A table of 7 crystals that contain oxygen is given below, with the effective hole mass, minimum direct gap and effective electron mass of each. These quantities were computed with optB86b-vdW, and VASP was used for the calculations. A different method, PBE, had been used to relax the crystal structures before these calculations were made.

```
crystal             hole mass (mₑ)  minimum direct gap (eV)  electron mass (mₑ)
RbO (Immm)                    3.02                    1.764                0.68
HfO2 (P2_1/c)                 2.32                    4.006                1.44
LuAlO3 (R32)                  1.64                    4.239                0.39
Ta2O5 (C2/m)                  1.30                    3.315                0.75
PbBiSbO6 (P312)               0.71                    1.340                0.43
PbSbPO6 (P312)                0.69                    2.850                0.39
HfTi2Pb3O9 (P-3m1)            0.52                    2.279                0.70
```

From these values, no clear connection between effective electron mass and effective hole mass can be drawn. When the mean effective electron mass is taken separately, 0.51 mₑ is obtained for the 3 crystals that contain lead and 0.81 mₑ for the others.